**Computed defect formation energy and density of states near the Fermi level for point defects in crystals that contain hafnium**

The defect formation energy and density of states near the Fermi level of 14 point defects in crystals that contain hafnium are listed in the table below. All values were calculated with PBE in VASP.

```
crystal     crystal structure                                                                      defect  defect formation energy (eV)  DOS within 0.4 eV of the Fermi level (states/eV per atom)
Hf2Nb3WN6                P3m1                                                 W vacancy, cell of 47 atoms                        -0.968                                                       0.31
HfTiTa2Si8                 Pm                                  Si vacancy (site 5 of 8), cell of 23 atoms                        -0.264                                                       0.31
ZrHf3N4                 Pm-3m                                         Zr-on-Hf antisite, cell of 32 atoms                        -0.084                                                       0.30
HfGa2Ag                P4/mmm                                         Hf-on-Ag antisite, cell of 32 atoms                         0.077                                                       0.39
HfTiN                    Cmmm                                         Ti-on-Hf antisite, cell of 24 atoms                         0.091                                                       0.51
ZrHfN2                  P-6m2                                            H interstitial, cell of 37 atoms                         0.534                                                       0.25
ZrHfC2                   R-3m                                                 C vacancy, cell of 27 atoms                         1.221                                                       0.20
ScHf3Al12                P4mm                                  Hf vacancy (site 2 of 3), cell of 31 atoms                         2.301                                                       0.33
Hf2TiN3                 P-3m1                                   N vacancy (site 1 of 4), cell of 47 atoms                         2.555                                                       0.35
ZrHfCrN3                 P3m1                                         Cr-on-Zr antisite, cell of 36 atoms                         2.916                                                       0.34
HfTi2N3                I4/mmm                                                Hf vacancy, cell of 29 atoms                         2.939                                                       0.34
Zr2HfCN2                 P3m1                         N vacancy (next to 3 Hf and 3 Zr), cell of 23 atoms                         3.185                                                       0.30
Hf2Ge                  I4/mcm  Hf-on-Ge antisite, −2% biaxial strain in the (001) plane, cell of 24 atoms                         4.745                                                       0.60
HfTi4C2N3                  Cm                                  Ti vacancy (site 1 of 4), cell of 29 atoms                         4.747                                                       0.26
```

Values of the defect formation energy range from -0.968 eV for the W vacancy in Hf2Nb3WN6 to 4.747 eV for the Ti vacancy in HfTi4C2N3. Within this set, the defect formation energy cannot be inferred from the density of states near the Fermi level, as no clear trend connects the two. The 3 crystals that contain carbon have a mean defect formation energy of 3.051 eV, compared with 1.349 eV for the remaining crystals. The defects are treated as neutral, and their energies refer to atoms exchanged with the pure elements.